**Crystals that contain germanium: formation energies**

Using CP2K 2026.2 at the PBE level, we obtain the formation energies for 18 crystals that contain germanium. The table below summarizes them. The calculations do not produce the mean atomic mass. We obtain it from the formula.

```
crystal	structure	formation energy (eV/atom)	mean atomic mass (u)
HfTi2GeO8	P422	-2.557	40
MgZnGe4O10	Amm2	-1.588	34
Y10Si3Ge3	P-62m	-0.785	74
Co8Si7Ge	R3	-0.443	46
BaTiGe	P4/nmm	-0.431	86
CoPd3Si2Ge2	Pm	-0.404	72
Ge3Sn2Se5	C2/m	-0.294	85
Ge7Se5S2	Immm	-0.243	69
VSiGe	I4mm	-0.198	51
Ta2SiGe	Pmm2	-0.198	116
GeSnSb2Te5	Cm	-0.110	119
TaNiGe2	I4/mmm	0.094	96
Zr3Ge2PbC2	Cmm2	0.132	81
Si3GeC2	C222_1	0.180	30
Si4Ge7Pb3	Cm	0.185	89
ZrSi2Ge3	P3m1	0.186	61
NbSi2Ge2C	Imm2	0.267	51
Si4Ge3C	P3m1	0.294	43
```

The formation energy spans a range from -2.557 eV/atom for HfTi2GeO8 to 0.294 eV/atom for Si4Ge3C. Across the table, the mean atomic mass and the formation energy vary without a recognizable pattern.